**Computed values of formation energy and volume per atom for crystals of two elements**

For 8 crystals of two elements, the formation energy and volume per atom were calculated with AM05 using VASP. The results are collected in the following table. The mean atomic mass is derived from the formula alone and does not come from the calculations.

| crystal | structure | mean atomic mass (u) | formation energy (eV/atom) | volume per atom (Å³) |
|---|---|---|---|---|
| MoPb2 | P6_222 | 170.1 | 0.673 | 21.38 |
| YPt3 | Cu3Au type | 168.5 | −0.970 | 16.66 |
| Pt2Si | P-62m | 139.4 | −0.695 | 14.25 |
| GeSn | wurtzite | 95.7 | 0.040 | 28.89 |
| Pd2Si | P6_3/mmc | 80.3 | −0.606 | 13.75 |
| V3Ag | Cu3Au type | 65.2 | 0.348 | 13.93 |
| Cr2Al | I4/mmm | 43.7 | −0.122 | 12.17 |
| GeC7 | P-43m | 19.6 | 0.734 | 7.13 |

GeSn shows the largest volume per atom, 28.89 Å³, whereas GeC7 shows the smallest, 7.13 Å³. A larger volume per atom generally goes together with a higher mean atomic mass in this table. Comparing GeSn with YPt3 gives a counterexample. The volume per atom is larger for GeSn (28.89 Å³ against 16.66 Å³), while the mean atomic mass is lower (95.7 u against 168.5 u).